This step of the workflow collects the maximum atomic spin moment and gap between filled and empty levels of 16 point defects in crystals that contain manganese, each calculated with PBE using the unnamed code.

| crystal | crystal structure | defect | max. spin moment of an atom (μB) | gap between filled and empty levels (eV) |
|---|---|---|---|---|
| MnSnO3 | R-3 | Cr-doped, cell of 40 atoms | 4.1 | 0.000 |
| MnS | Cmc2_1 | Mn interstitial, cell of 33 atoms | 3.9 | 0.188 |
| Ba2MnO3 | C2/c | Ba vacancy (site 1 of 2), cell of 23 atoms | 3.5 | 0.347 |
| MnBr2 | – | 14.3% Li, sheet | 4.3 | 0.000 |
| TiMn2SnO6 | R3 | In-doped, cell of 40 atoms | 4.0 | 0.000 |
| Ti2MnNiO6 | R3 | Mn vacancy, cell of 39 atoms | 3.6 | 0.000 |
| MnAl2O4 | spinel | Ga-doped, cell of 28 atoms | 3.9 | 1.984 |
| Li4Nb3Mn3Te2O16 | Cm | Li vacancy (site 2 of 4), cell of 27 atoms | 4.0 | 0.099 |
| MnO | R-3m | Mn vacancy, +4.5% biaxial strain in the (0001) plane, cell of 31 atoms | 4.0 | 0.294 |
| K2MnS2 | Ibam | 25% As | 3.8 | 0.000 |
| MnAlO3 | P-1 | N-doped, cell of 30 atoms | 3.1 | 0.661 |
| MnSe | rock salt | Ga-doped, cell of 28 atoms | 4.2 | 0.139 |
| SrMn2O4 | I4_1/a | Fe-doped, cell of 28 atoms | 3.0 | 0.410 |
| Li2Mn3CdO8 | R-3m | Be-doped, cell of 28 atoms | 2.4 | 0.000 |
| MnZnS2 | Cm | Mg-doped, cell of 32 atoms | 3.9 | 1.282 |
| Li2MgMn3O8 | R-3m | H interstitial, cell of 29 atoms | 2.4 | 0.000 |

There is no clear connection here between the gap between filled and empty levels and the maximum atomic spin moment.